Here are 8 crystals that contain tantalum with their volume per atom, formation energy and density. None of these numbers were measured. They come from mBEEF calculations run in VASP 6.6.1.

| crystal | structure | volume per atom (Å³) | formation energy (eV/atom) | density (g/cm³) |
|---|---|---|---|---|
| TaSn | zinc blende | 30.230 | 1.7094 | 8.230 |
| Ta2Al3Ni | R-3m | 14.346 | -0.4867 | 9.676 |
| TaP | I4_1md | 15.339 | -0.8820 | 11.471 |
| TaP | rock salt | 15.655 | -0.3029 | 11.239 |
| TaGe | zinc blende | 23.835 | 1.1556 | 8.833 |
| Hf6Ta | I4/mmm | 20.808 | 0.1307 | 14.272 |
| TaNb4C2N3 | P-6m2 | 10.919 | -0.8118 | 9.408 |
| Ta2Al3Ir | P6_3/mmc | 14.937 | -0.6228 | 11.766 |

At the top for formation energy stands TaSn, with 1.7094 eV/atom. At the bottom stands TaP (I4_1md), with -0.8820 eV/atom. Crystals with a larger volume per atom mostly have a higher formation energy as well. The rule is not strict, though. The tendency does not hold for TaP (I4_1md) and Ta2Al3Ni. With 15.339 Å³ against 14.346 Å³, TaP (I4_1md) has the larger volume per atom, but with -0.8820 eV/atom against -0.4867 eV/atom, its formation energy is lower.